Calculated formation energy, mean nearest-neighbour distance and density of crystals that contain bismuth

For 17 crystals that contain bismuth, the formation energy, mean nearest-neighbour distance and density were calculated with PET-OMat-S+D3(BJ), using UPET, and are collected in the table below. The mean atomic mass in the table is fixed by the formula of each crystal, so no calculation is needed for it.

| crystal | mean atomic mass (u) | formation energy (eV/atom) | mean nearest-neighbour distance (Å) | density (g/cm³) |
|---|---|---|---|---|
| BaLiBi (P-62m) | 117.75 | −0.787 | 3.2870 | 5.98 |
| Sr3BiAs (Pm-3m) | 109.35 | −0.845 | 3.1448 | 4.63 |
| BiI3 (P-3) | 147.42 | −0.769 | 3.0863 | 5.42 |
| Bi3SbTe6 (C2/m) | 151.43 | −0.200 | 3.0500 | 7.54 |
| BiSbI6 (R-3) | 136.52 | −0.732 | 3.0394 | 5.50 |
| BiSb3Te3Se3 (R3m) | 119.40 | −0.214 | 2.9472 | 6.72 |
| Ba3BiN (P6_3/mmc) | 127.00 | −0.847 | 2.9255 | 6.18 |
| Bi2Sb2Te3Se3 (Pm) | 128.12 | −0.231 | 2.9052 | 7.04 |
| InBi2SbTe3Se3 (Cm) | 127.43 | −0.289 | 2.8713 | 7.13 |
| Bi4TeSe2S3 (Cm) | 121.76 | −0.366 | 2.8509 | 7.27 |
| Bi2TeS2 (R-3m) | 121.94 | −0.329 | 2.8489 | 7.23 |
| In5BiSb4 (R3m) | 127.01 | 0.001 | 2.8431 | 5.89 |
| Bi4SeS3Cl4 (Pm) | 96.07 | −0.839 | 2.7441 | 6.15 |
| BiSCl (Pnma) | 92.16 | −0.860 | 2.7237 | 6.05 |
| BiSbS2Br2 (Pmn2_1) | 92.44 | −0.704 | 2.7155 | 5.79 |
| Ga4BiSb3 (Cc) | 106.64 | −0.031 | 2.6643 | 5.97 |
| Al3In3Bi3AsP2 (Cm) | 99.10 | −0.027 | 2.5204 | 5.64 |

- The highest density belongs to Bi3SbTe6, at 7.54 g/cm³. The lowest density belongs to Sr3BiAs, at 4.63 g/cm³.
- In this table, the mean atomic mass and the density show no clear relation to each other.
- If we take only the 6 crystals that contain tellurium, the mean density is 7.16 g/cm³. The crystals outside this group give a mean of 5.75 g/cm³.